Results for films with (11-20) faces: ionisation energy, surface energy, mean nearest-neighbour distance and minimum direct gap

The table below gives the ionisation energy, surface energy, mean nearest-neighbour distance and minimum direct gap of 16 films with (11-20) faces, as calculated with PBEsol in Quantum ESPRESSO 7.5.

```
crystal           crystal structure    film  ionisation energy (eV)  surface energy (J/m²)  mean nearest-neighbour distance (Å)  minimum direct gap (eV)
GaInSbAs(11-20)                 R3m   6.5 Å                     4.8                   0.57                                 2.54                      0.5
BaHfN2(11-20)                   R3m   9.1 Å                     2.9                   0.79                                 2.13                      0.5
NbSiC2(11-20)                P6_3mc   6.4 Å                     4.2                   1.65                                 1.88                      0.6
Ga4InP5(11-20)                  R3m   5.9 Å                     5.4                   0.85                                 2.36                      0.6
In2AsN(11-20)                  P3m1   5.8 Å                     5.0                   0.47                                 2.24                      0.6
TiSiC2(11-20)                  P3m1   9.7 Å                     4.3                   2.05                                 1.88                      1.0
CdHg2S3(11-20)                 P3m1   6.2 Å                     5.6                   0.33                                 2.48                      1.1
Cd2PCl(11-20)                  P3m1   6.5 Å                     5.4                   0.27                                 2.48                      1.2
Cd3TeSe2(11-20)                P3m1   6.6 Å                     5.5                   0.32                                 2.63                      1.4
ScGaHgO4(11-20)                 R3m   8.3 Å                     6.1                   0.74                                 1.98                      1.6
MgZn3O4(11-20)                 P3m1   8.1 Å                     5.9                   1.14                                 1.92                      1.7
ZnTe(11-20)                wurtzite  12.8 Å                     5.2                   0.30                                 2.60                      1.8
AlGa2N3(11-20)                 P3m1   6.3 Å                     5.8                   2.07                                 1.86                      2.0
CdPbSeS(11-20)                  R3m   6.1 Å                     5.2                   0.38                                 2.60                      2.1
Zn2BeS3(11-20)                 P3m1   7.3 Å                     6.2                   0.50                                 2.16                      3.0
Na2TaNbO6(11-20)                R-3   5.5 Å                     6.0                   0.85                                 1.95                      3.5
```

The ionisation energy and the minimum direct gap broadly rise together: the crystals with a higher ionisation energy mostly have a larger minimum direct gap. An exception is seen with CdHg2S3(11-20) and ZnTe(11-20): CdHg2S3(11-20) has the higher ionisation energy (5.6 eV against 5.2 eV), yet its minimum direct gap (1.1 eV) is smaller than that of ZnTe(11-20) (1.8 eV). ScGaHgO4(11-20) and Na2TaNbO6(11-20) have nearly the same ionisation energy (6.1 eV and 6.0 eV), but clearly different minimum direct gaps: 1.6 eV and 3.5 eV. A mean minimum direct gap of 0.6 eV is found for the 3 crystals that contain indium, compared with 1.7 eV for the rest.